Crystals of space group Pa-3, computed longitudinal speeds of sound

The table lists longitudinal speeds of sound for 18 crystals of space group Pa-3, calculated with PBE in VASP 6.6.1. Mean atomic mass is not a calculated result. It follows from the formula.

\begin{tabular}{lrr}
\hline
crystal & mean atomic mass (u) & longitudinal speed of sound (km/s) \\
\hline
AlAs & 51.0 & 5.59 \\
MgTe2 & 93.2 & 3.60 \\
InAs & 94.9 & 3.72 \\
FeS2 & 40.0 & 8.18 \\
PdAs2 & 85.4 & 4.77 \\
OsS2 & 84.8 & 6.42 \\
ZnS2 & 43.2 & 5.37 \\
CdS2 & 58.8 & 4.40 \\
SrTe2 & 114.3 & 2.71 \\
PdSe2 & 88.1 & 3.90 \\
CaTe2 & 98.4 & 3.08 \\
SnO2 & 50.2 & 6.67 \\
RuTe2 & 118.8 & 4.97 \\
NiAs2 & 69.5 & 5.17 \\
GaAs & 72.3 & 4.51 \\
RuS2 & 55.1 & 7.43 \\
PtAs2 & 115.0 & 4.90 \\
PtP2 & 85.7 & 6.10 \\
\hline
\end{tabular}

As a rule, the longitudinal speed of sound is lower in crystals whose mean atomic mass is higher. Compare RuTe2 and MgTe2: mean atomic mass is 118.8 u and 93.2 u, longitudinal speed of sound is 4.97 km/s and 3.60 km/s. So RuTe2 has the higher mean atomic mass but the higher longitudinal speed of sound.

The highest longitudinal speed of sound in the table belongs to FeS2 (8.18 km/s), the lowest to SrTe2 (2.71 km/s). For the 4 crystals that contain tellurium, the mean longitudinal speed of sound comes to 3.59 km/s. The other crystals give 5.51 km/s.